Minimum optical phonon frequency, band gap, lattice parameter a and maximum zone-centre phonon frequency without LO shift of crystals of space group I-4m2 that contain sulfur

For 7 crystals of space group I-4m2 that contain sulfur, the table gives the minimum optical phonon frequency, band gap, lattice parameter a and maximum zone-centre phonon frequency without LO shift as calculated with PBE. The calculations were run in SIESTA.

| crystal | min. optical phonon at Γ (cm⁻¹) | band gap (eV) | a (Å) | max. phonon at Γ, no LO shift (cm⁻¹) |
|---|---|---|---|---|
| Zn4CdS5 | 47.8 | 1.90 | 3.895 | 335.45 |
| Mg2ZnSe2S | 73.9 | 2.12 | 4.148 | 342.48 |
| Cd2HgS3 | 30.6 | 0.63 | 4.202 | 289.31 |
| Cd4HgS5 | 27.4 | 0.80 | 4.218 | 286.46 |
| ZnCd2Se2S | 47.8 | 0.88 | 4.219 | 265.67 |
| ZnPb2Se2S | -34.6 | 1.00 | 4.447 | 230.07 |
| GeSb2S4 | -168.8 | 0.00 | 5.557 | 212.12 |

Mg2ZnSe2S has the largest band gap in the table, 2.12 eV, and GeSb2S4 the smallest, 0.00 eV. Looking down the columns, the crystals with the larger band gap usually also have the higher minimum optical phonon frequency.

This does not hold for ZnPb2Se2S and Cd2HgS3. Although ZnPb2Se2S has a larger band gap, 1.00 eV against 0.63 eV, its minimum optical phonon frequency of -34.6 cm⁻¹ is lower than the 30.6 cm⁻¹ of Cd2HgS3. If you separate the 4 crystals that contain zinc from the others, the mean band gap comes to 1.48 eV for them and 0.48 eV for the rest. You will see some negative values among the phonon frequencies. These are how imaginary frequencies are written here, and an imaginary frequency tells us the structure is not stable as given.